For each of 8 point defects in crystals that contain gallium, the distance to the site's neighbours, maximum gap near the Fermi level, maximum atomic spin moment and change in volume per atom given in the table were obtained from HSE06 calculations carried out with the unnamed code.

```
crystal   crystal structure                      defect  mean distance to neighbours (Å)  max. gap near the Fermi level (eV)  max. spin moment of an atom (μB)  change in volume (%)
NbGaO4                 C2/m  Pb-doped, cell of 36 atoms                             2.26                                 2.3                               0.2                  4.74
GaN             zinc blende                    12.5% Cr                             1.95                                 1.8                               2.6                  0.56
Ga2O3                  C2/m  Cu-doped, cell of 30 atoms                             1.86                                 1.8                               1.1                  0.06
InGaZnO4                R3m  Ag-doped, cell of 28 atoms                             2.19                                 1.7                               0.8                 -0.20
LaGaS2O                Pbcm  As-doped, cell of 40 atoms                             2.34                                 1.5                               0.3                  4.49
LaGaO3                 R-3c                     16.7% P                             2.54                                 1.0                               0.5                 27.40
LaGaSe2O             Pca2_1  Ge-doped, cell of 40 atoms                             2.51                                 1.0                               0.2                  0.15
GaAgSe2               I-42d   P-doped, cell of 32 atoms                             2.40                                 0.7                               0.3                 -0.98
```

For most pairs of crystals in the table, the one with the larger maximum gap near the Fermi level has the smaller distance to the site's neighbours. One departure from the trend concerns Pb-doped NbGaO4 and GaN with 12.5% Cr. With 2.3 eV against 1.8 eV, Pb-doped NbGaO4 has the larger maximum gap near the Fermi level, but its distance to the site's neighbours (2.26 Å) is larger than that of GaN with 12.5% Cr (1.95 Å).